**Films that contain oxygen, with ionisation energy, band gap and electron affinity**

Below are 14 films that contain oxygen, each with its ionisation energy, band gap and electron affinity as calculated with PBE+D3 in CP2K. Structure relaxation was done separately, with PBEsol.

```
crystal           crystal structure    film  ionisation energy (eV)  band gap (eV)  electron affinity (eV)
AlInCu2O4(11-20)              P-3m1   6.1 Å                   4.628           0.41                    4.22
LaBiSe2O(100)                P4/nmm   8.2 Å                   4.856           0.73                    4.13
SnPbOF2(100)                   Pmmn   8.0 Å                   5.888           2.70                    3.19
Li2GeO3(100)                 Cmc2_1   4.8 Å                   6.189           3.72                    2.47
CdSO4(100)                   Pmn2_1  13.0 Å                   7.672           3.03                    4.65
La2O3(0001)                   P-3m1  12.1 Å                   5.487           4.08                    1.41
Cu2O(111)                     Pn-3m   7.3 Å                   4.931           0.62                    4.31
Al2O3(0001)                    R-3c   6.5 Å                   7.308           5.20                    2.11
LiAlO2(001)                P4_12_12   6.3 Å                   6.457           3.89                    2.56
SiO2(100)                  I4_1/amd   3.5 Å                   8.039           4.98                    3.06
MgZn5O6(10-10)                 P31m   4.9 Å                   6.222           1.96                    4.26
MgZnO2(010)                      Cm   6.5 Å                   5.771           2.10                    3.67
GeSnO4(010)                    Cmmm  13.1 Å                   7.374           0.97                    6.40
GaInO3(0001)                    R-3  14.1 Å                   6.251           1.78                    4.47
```

The band gap ranges from 0.41 eV for AlInCu2O4(11-20) up to 5.20 eV for Al2O3(0001). Crystals with a larger electron affinity mostly have a smaller band gap. CdSO4(100) and LaBiSe2O(100) go against this. CdSO4(100) has the larger electron affinity, 4.65 eV to 4.13 eV, while its band gap of 3.03 eV is larger than the 0.73 eV of LaBiSe2O(100).